### Crystals of space group C2/c: minimum direct gaps

Below you will find 15 crystals of space group C2/c. Their minimum direct gaps were computed with PBEsol in CP2K. Before running these calculations, we relaxed all structures with r2SCAN. The mean atomic mass does not come out of the calculations but follows from the chemical formula.

```
crystal	minimum direct gap (eV)	mean atomic mass (u)
Cd2As3I	1.03	96.1
Hf2N2O	2.13	80.2
AgSbS2	1.43	73.4
SiGe2	0.54	57.8
GaCuW2O8	0.87	52.4
SbO2	2.18	51.3
FeSbO2F2	0.80	41.3
YNbO4	3.79	41.0
CdSi2SnO6	2.99	38.3
ZnSi2SnO6	3.28	33.6
CaCdSi2O6	3.73	30.5
MgSi2SnO6	3.19	29.5
CaZnSi2O6	4.27	25.8
CaMgSi2O6	5.03	21.7
Al2SiO5	5.81	20.3
```

Crystals with a higher mean atomic mass tend to have a smaller minimum direct gap, though not in every case. Compare Hf2N2O with FeSbO2F2: Hf2N2O has a higher mean atomic mass (80.2 u versus 41.3 u), and still its minimum direct gap of 2.13 eV is larger than the 0.80 eV of FeSbO2F2. The 12 crystals that contain oxygen have a mean minimum direct gap of 3.17 eV. For the others the mean is 1.00 eV. Compare FeSbO2F2 and YNbO4. Their mean atomic mass is close (41.3 u versus 41.0 u), while their minimum direct gap is not (0.80 eV versus 3.79 eV). The minimum direct gap ranges from 0.54 eV for SiGe2 up to 5.81 eV for Al2SiO5.